Work function and density of states near the Fermi level computed for films with (11-20) faces

For 19 films with (11-20) faces, the work function and density of states near the Fermi level were calculated at the PBEsol level using SIESTA. The results are collected in the following table. All structures had been relaxed with r2SCAN before these calculations were made.

| crystal | crystal structure | film | work function (eV) | DOS within 0.2 eV of the Fermi level (states/eV per atom) |
|---|---|---|---|---|
| Co2NiSi6(11-20) | P-3m1 | 5.6 Å | 4.75 | 0.524 |
| Hf2CN(11-20) | R-3m | 6.4 Å | 2.97 | 0.403 |
| HfTaN2(11-20) | P-6m2 | 9.0 Å | 3.72 | 0.492 |
| La2CoCuO6(11-20) | R-3 | 10.9 Å | 5.20 | 0.689 |
| AlCu(11-20) | WC type | 8.3 Å | 4.01 | 0.355 |
| TiAlN2(11-20) | R-3m | 7.2 Å | 3.61 | 0.387 |
| NbS(11-20) | NiAs type | 9.8 Å | 3.87 | 0.767 |
| TiNbC2(11-20) | R-3m | 6.2 Å | 3.57 | 0.602 |
| Ti2CN(11-20) | R-3m | 9.0 Å | 3.35 | 0.466 |
| Al6Ni2CuPt(11-20) | P3m1 | 8.2 Å | 4.60 | 0.390 |
| ScTaN2(11-20) | P6_3/mmc | 6.1 Å | 3.00 | 0.316 |
| NiS(11-20) | R3m | 14.1 Å | 5.29 | 0.430 |
| NbVC(11-20) | P3m1 | 4.5 Å | 3.18 | 0.877 |
| V2SiC(11-20) | R-3m | 7.2 Å | 3.77 | 0.909 |
| Ba2N(11-20) | R-3m | 5.9 Å | 0.49 | 0.565 |
| VMoN2(11-20) | P-6m2 | 4.2 Å | 3.80 | 0.750 |
| CaSi2(11-20) | R-3m | 7.7 Å | 3.35 | 0.286 |
| RuO3(11-20) | P6_322 | 7.1 Å | 6.35 | 0.572 |
| TiV2C2(11-20) | R-3m | 5.9 Å | 3.37 | 0.610 |

At one end of the work function range stands RuO3(11-20) with 6.35 eV. At the other end stands Ba2N(11-20) with 0.49 eV. The work function and the density of states near the Fermi level show no clear relation in this table. The work function hardly separates HfTaN2(11-20) (3.72 eV) from V2SiC(11-20) (3.77 eV). The density of states near the Fermi level does: 0.492 states/eV per atom against 0.909 states/eV per atom.